For 12 crystals that contain oxygen, the density and minimum direct gap were computed with PBE using SIESTA, and the results are given in the table.

| crystal | density (g/cm³) | minimum direct gap (eV) |
|---|---|---|
| MgCdC2O6 (R-3) | 4.0 | 4.33 |
| Sr3ZrHf2O9 (P4/mmm) | 6.6 | 3.72 |
| Mg5ZnO6 (P2/m) | 4.0 | 3.48 |
| CaLiLaHf3O9 (P3m1) | 6.8 | 3.46 |
| MgZnW2O8 (P2) | 7.1 | 3.05 |
| KTaO3 (cubic perovskite) | 6.8 | 2.74 |
| Cs2CuAuO2 (C2/m) | 5.3 | 1.47 |
| Ga2InBiO6 (P-3m1) | 7.0 | 1.44 |
| ZnCdSn2O6 (R3) | 6.6 | 0.97 |
| MgV2SnO8 (Amm2) | 4.2 | 0.85 |
| NaCoO2 (R-3m) | 4.9 | 0.84 |
| CdCO (I2_12_12_1) | 4.4 | 0.17 |

Mg5ZnO6 and CaLiLaHf3O9 have nearly the same minimum direct gap (3.48 eV and 3.46 eV), but their density differs clearly: 4.0 g/cm³ against 6.8 g/cm³. Knowing the minimum direct gap of a crystal in this table gives little indication of its density. Separating the 4 crystals that contain magnesium from the rest gives mean density values of 4.8 g/cm³ and 6.0 g/cm³ respectively.